### A table of defect formation energy and gap between filled and empty levels for point defects in crystals that contain indium

Each of the 11 point defects in crystals that contain indium in this table has its defect formation energy and gap between filled and empty levels from a PBE calculation run in VASP 6.6.1.

```
crystal	crystal structure	defect	defect formation energy (eV)	gap between filled and empty levels (eV)
YSc4InN6	C2	In-on-Sc antisite (site 1 of 4), cell of 36 atoms	4.56	0.97
AlIn3O6	R3	Cu interstitial, cell of 41 atoms	3.51	0.00
InAgO2	R-3m	O vacancy, cell of 27 atoms	2.98	1.03
GaInAsP	R3m	P vacancy, cell of 27 atoms	2.39	0.00
AlGaIn2N4	I-42m	N vacancy, cell of 31 atoms	2.30	0.00
ScAl2InO6	R3	Al-on-Sc antisite, cell of 40 atoms	1.64	3.29
AlInSbAs	Pmm2	Sb-on-Al antisite, cell of 32 atoms	1.55	0.00
Ga3InSb2As2	Amm2	Sb-on-As antisite, cell of 32 atoms	0.29	0.02
In4SbAs2P	Pmm2	P-on-Sb antisite, cell of 32 atoms	-0.19	0.00
ScGaIn2O6	R3	Ga-on-In antisite (site 2 of 2), cell of 40 atoms	-0.33	2.19
AlGa2In3P6	P3m1	Ga-on-In antisite (site 3 of 3), cell of 36 atoms	-0.47	0.73
```

Averaged over the 3 crystals that contain scandium, the gap between filled and empty levels comes to 2.15 eV. For the others it is 0.22 eV. In this table, defect formation energy and gap between filled and empty levels show no clear relation.

The defect energies are for neutral defects, with atoms exchanged with the pure elements.